The table below lists the minimum direct gap, longitudinal speed of sound and linear thermal expansion coefficient at 300 K of 9 crystals that contain fluorine, all calculated with PBEsol in VASP 6.6.1.

```
crystal         structure  minimum direct gap (eV)  longitudinal speed of sound (km/s)  linear thermal expansion at 300 K (×10⁻⁶/K)
BaZnAsF            P4/nmm                      0.2                                 3.8                                        16.36
SrBrF              P4/nmm                      5.0                                 4.0                                        23.12
CaZnAsF            P4/nmm                      1.1                                 4.7                                        17.34
BaSrF4             P4/mmm                      6.6                                 4.8                                        18.35
RbZnF3   cubic perovskite                      5.1                                 5.1                                        17.63
CaCdF4             P4/mmm                      4.3                                 5.5                                        17.96
Na2HF              P4/mmm                      4.8                                 5.7                                        34.40
CaF2             fluorite                      7.5                                 6.7                                        18.50
LiF             rock salt                      9.1                                 7.4                                        30.94
```

Of all the crystals in the table, LiF has the highest longitudinal speed of sound, at 7.4 km/s, and BaZnAsF has the lowest, at 3.8 km/s. Crystals with a higher longitudinal speed of sound tend to have a larger minimum direct gap as well.

One exception is Na2HF. Its longitudinal speed of sound of 5.7 km/s is higher than the 4.8 km/s of BaSrF4, but its minimum direct gap, at 4.8 eV, is smaller than that of BaSrF4, at 6.6 eV. The tendency does not hold for CaCdF4 and SrBrF either. Here CaCdF4 is the crystal with the higher longitudinal speed of sound, 5.5 km/s as opposed to 4.0 km/s, while its minimum direct gap (4.3 eV) is smaller than that of SrBrF (5.0 eV). On average, the longitudinal speed of sound is 4.5 km/s for the 3 crystals that contain zinc and 5.7 km/s for the remaining ones.